Crystals of three elements: calculated volume per atom and formation energy

We computed the volume per atom and formation energy of 14 crystals of three elements with MACE-MPA-0 in MACE 0.3.16. The values are listed below. No calculation is needed for the mean atomic mass, which follows from the formula.

\begin{tabular}{lrrrr}
\hline
crystal & structure & volume per atom (Å³) & mean atomic mass (u) & formation energy (eV/atom) \\
\hline
CaTi2O4 & Cmcm & 11.0 & 29 & -3.11 \\
Sc2SO2 & I4/mmm & 14.0 & 31 & -2.99 \\
ZrTi3N4 & Cmmm & 10.3 & 36 & -1.72 \\
GaBiO3 & R3c & 12.6 & 65 & -1.66 \\
Nb7MoN8 & Pmm2 & 10.9 & 54 & -0.96 \\
Li6CO & P-6m2 & 9.9 & 9 & -0.40 \\
HgZnTe2 & R3m & 33.3 & 130 & -0.32 \\
B5As2P3 & R3m & 12.6 & 30 & -0.23 \\
LaOs4Sb12 & Im-3 & 24.5 & 139 & -0.20 \\
CoPdGe & P6\_3/mmc & 13.6 & 79 & -0.12 \\
Na5InGe2 & P2\_1/m & 28.4 & 47 & -0.09 \\
NaAg4Bi2 & R-3m & 24.0 & 125 & -0.05 \\
Cu2AgSn & P2\_1/m & 16.1 & 88 & 0.04 \\
InSb2P3 & P-6m2 & 27.6 & 75 & 0.23 \\
\hline
\end{tabular}

The largest volume per atom in the table belongs to HgZnTe2, with 33.3 Å³, and the smallest volume per atom to Li6CO, with 9.9 Å³. In most cases, a larger volume per atom goes together with a higher mean atomic mass. Na5InGe2 is an exception to this trend: its volume per atom is larger than that of CoPdGe (28.4 Å³ against 13.6 Å³), yet its mean atomic mass is lower (47 u against 79 u). Here, too, the tendency does not hold for Sc2SO2 compared with Nb7MoN8. With 14.0 Å³, Sc2SO2 has the larger volume per atom of the two (against 10.9 Å³ for Nb7MoN8), but its mean atomic mass, 31 u, is lower than that of Nb7MoN8, 54 u. If the table is split into the 4 crystals that contain oxygen and the others, the mean volume per atom is 11.9 Å³ for the first group and 20.1 Å³ for the second.